### Calculated values of band gaps across crystals of space group C2/c

The table below lists the band gaps of 10 crystals of space group C2/c, calculated with PBE in CP2K. The mean atomic mass column is taken from the formula rather than from the calculations.

| crystal | band gap (eV) | mean atomic mass (u) |
|---|---|---|
| NaLiC2 | 3.539 | 13.5 |
| VAgO3 | 1.933 | 41.4 |
| Li6Hf2S7 | 1.925 | 41.5 |
| AgNbO3 | 2.302 | 49.8 |
| Ru2O3 | 0.000 | 50.0 |
| ScCuW2O8 | 0.871 | 50.3 |
| TaAgO3 | 2.079 | 67.4 |
| WMoN2 | 0.000 | 77.0 |
| Ta2NbC3 | 0.000 | 81.8 |
| AuSbS3 | 0.000 | 83.0 |

AgNbO3 and ScCuW2O8 have almost the same mean atomic mass (49.8 u and 50.3 u) but clearly different values of band gap (2.302 eV and 0.871 eV). Crystals with a higher mean atomic mass generally have a smaller band gap, although the trend is not without exceptions. The tendency does not hold for AgNbO3 and VAgO3. The mean atomic mass is 49.8 u for AgNbO3 and 41.4 u for VAgO3, while the band gap is 2.302 eV and 1.933 eV respectively, so the band gap of AgNbO3 is larger. The 3 crystals that contain silver have a mean band gap of 2.105 eV, compared with 0.905 eV for the rest.